The data set covers 9 sheets that contain bismuth. For each of them it gives the mean nearest-neighbour distance, layer spacing and energy above the bulk, calculated with MACE-MPA-0+D3(BJ) using MACE.

```
crystal          form  mean nearest-neighbour distance (Å)  layer spacing (Å)  energy above the bulk (J/m²)
MnBi2Te4     2 layers                               2.9674              13.72                         0.545
Bi4Te3S3     2 layers                               2.8702              10.32                         0.355
BiSb3Te6     2 layers                               3.0318              10.04                         0.496
Bi4AsTe4Cl   2 layers                               3.0305               9.82                         0.430
BiSb3Te3Se3  2 layers                               2.8976               9.79                         0.453
Bi2Se3       3 layers                               2.9051               9.52                         0.373
Bi2Se2S      2 layers                               2.8791               9.41                         0.372
BiSbS3       3 layers                               2.5748               8.99                         0.291
BiBrO        2 layers                               2.6220               7.93                         0.330
```

As a tendency, energy above the bulk and mean nearest-neighbour distance rise together. Entries with a higher energy above the bulk generally show a larger mean nearest-neighbour distance. For MnBi2Te4 and BiSb3Te6 the tendency is reversed: energy above the bulk 0.545 J/m² against 0.496 J/m², mean nearest-neighbour distance 2.9674 Å against 3.0318 Å, so MnBi2Te4 has the higher energy above the bulk but the smaller mean nearest-neighbour distance. The largest mean nearest-neighbour distance in the table belongs to BiSb3Te6, at 3.0318 Å, and the smallest to BiSbS3, at 2.5748 Å.